CP2K was used to calculate the maximum atomic spin moment and gap between filled and empty levels of 11 point defects in crystals that contain chlorine with PBE, and the results were entered in the table. The geometries used here came from an earlier relaxation with PBEsol.

| crystal | crystal structure | defect | max. spin moment of an atom (μB) | gap between filled and empty levels (eV) |
|---|---|---|---|---|
| Na3Li3I2Cl4 | P2/m | Cl vacancy (site 2 of 2), cell of 23 atoms | 0.31 | 0.00 |
| Ba2PCl | R-3m | 14.3% O | 0.18 | 0.00 |
| Ba2CuClO2 | R-3m | Cu vacancy, cell of 23 atoms | 0.14 | 0.00 |
| CsRbLiInCl6 | F-43m | Ge-doped, cell of 40 atoms | 0.33 | 0.24 |
| Sr2NCl | R-3m | Sr vacancy, +1% biaxial strain in the (0001) plane, cell of 27 atoms | 0.67 | 0.32 |
| LiCl | Immm | Zn-doped, +1.5% biaxial strain in the (110) plane, cell of 54 atoms | 0.87 | 0.39 |
| Cs2YAgCl6 | Fm-3m | Te-doped, cell of 30 atoms | 0.90 | 0.43 |
| Cs2BrCl | P4/mmm | Cl interstitial, +1.2% biaxial strain in the (001) plane, cell of 33 atoms | 0.37 | 0.50 |
| ZnCl2 | I-42d | Ag-doped, cell of 30 atoms | 0.34 | 0.57 |
| Cs2PdCl4 | P4/mmm | Cl vacancy, cell of 27 atoms | 0.67 | 0.61 |
| CsNiCl3 | P6_3/mmc | 12.5% Cu | 1.46 | 0.68 |

Divided into the 5 crystals that contain caesium and the remaining ones, the table gave mean values of gap between filled and empty levels of 0.49 eV and 0.21 eV. The table showed a tendency for crystals of larger maximum atomic spin moment to have a larger gap between filled and empty levels. An exception was Zn-doped LiCl: its maximum atomic spin moment of 0.87 μB was larger than the 0.34 μB of Ag-doped ZnCl2, yet its gap between filled and empty levels, 0.39 eV, was smaller than that of Ag-doped ZnCl2, 0.57 eV.